The table below covers 13 single layers that contain tellurium. Its columns give the mean nearest-neighbour distance and energy above the bulk. None of these values was measured. They come from optB88-vdW calculations in CP2K.

```
crystal     mean nearest-neighbour distance (Å)  energy above the bulk (J/m²)
GeSb2Te2S2                                2.843                         0.700
WTeS                                      2.551                         0.504
ZrNbTe2S2                                 2.633                         0.440
BiSbTeSe2                                 2.960                         0.406
GeBiSbTe4                                 3.046                         0.401
WTe2                                      2.766                         0.392
TaPtTe2Se2                                2.618                         0.389
CaSiTe3                                   2.935                         0.383
PbBi2Te4                                  3.195                         0.365
ZrHfTe2Se2                                2.762                         0.362
MoTe2                                     2.774                         0.359
BiSbTe2Se                                 3.070                         0.358
GaTe                                      2.587                         0.299
```

PbBi2Te4 has the largest mean nearest-neighbour distance in the table, at 3.195 Å. WTeS has the smallest mean nearest-neighbour distance, at 2.551 Å. Knowing the mean nearest-neighbour distance of a crystal in this table does not tell you much about its energy above the bulk.